# Table of Debye temperature, estimated Vickers hardness, longitudinal speed of sound and bulk modulus for crystals of three elements

Calculated with PET-OMat-S in UPET 0.3.1: Debye temperature, estimated Vickers hardness, longitudinal speed of sound and bulk modulus for 6 crystals of three elements.

| crystal | structure | elastic Debye temperature (K) | estimated Vickers hardness (GPa) | longitudinal speed of sound (km/s) | bulk modulus (GPa) |
|---|---|---|---|---|---|
| Si5SnC6 | Cm | 907 | 24 | 9.900 | 188 |
| GeSn5N8 | R-3m | 526 | 15 | 6.449 | 161 |
| Si4GeC3 | P-4m2 | 671 | 12 | 8.442 | 152 |
| AlBAs2 | P3m1 | 474 | 9 | 6.252 | 82 |
| GeSn3C2 | Imm2 | 333 | 7 | 4.808 | 81 |
| Al5As3P2 | I-4m2 | 430 | 6 | 6.418 | 73 |

Crystals with a higher longitudinal speed of sound mostly have a higher Debye temperature, with some exceptions. One exception: the longitudinal speed of sound of Al5As3P2 is higher than that of AlBAs2, 6.418 km/s against 6.252 km/s, yet its Debye temperature, 430 K, is lower than 474 K.